Computed Debye temperature, shear modulus and longitudinal speed of sound of crystals of space group Imm2 that contain tin

Below are the Debye temperature, shear modulus and longitudinal speed of sound of 10 crystals of space group Imm2 that contain tin. These were computed, not measured. We used PET-MAD-S 1.6 as run in UPET 0.3.1. Unlike the other columns, the mean atomic mass was not computed. It was derived from the formula.

| crystal | elastic Debye temperature (K) | shear modulus (GPa) | longitudinal speed of sound (km/s) | mean atomic mass (u) |
|---|---|---|---|---|
| Au3Sn | 108.3 | 11.20 | 2.7 | 177 |
| GeSn5Pb4 | 155.7 | 16.33 | 3.0 | 149 |
| SnPb2C3 | 338.8 | 63.62 | 4.5 | 95 |
| Ge9Sn | 289.8 | 34.08 | 4.4 | 77 |
| Ge2SnC3 | 622.2 | 125.98 | 7.3 | 50 |
| Si3GeSn2 | 326.7 | 36.27 | 5.1 | 66 |
| Si7GeSn2 | 397.1 | 42.61 | 6.0 | 51 |
| Ge3Sn2C | 298.3 | 37.40 | 4.5 | 78 |
| SiGe3Sn2 | 280.7 | 32.45 | 4.4 | 81 |
| Ge4Sn | 275.0 | 31.99 | 4.3 | 82 |

Debye temperature and longitudinal speed of sound tended to rise together. A higher Debye temperature usually came with a higher longitudinal speed of sound. The tendency failed for SnPb2C3 and Si3GeSn2. SnPb2C3 had a higher Debye temperature (338.8 K against 326.7 K). But its longitudinal speed of sound of 4.5 km/s was lower than the 5.1 km/s of Si3GeSn2. The longitudinal speed of sound ranged from 2.7 km/s for Au3Sn to 7.3 km/s for Ge2SnC3.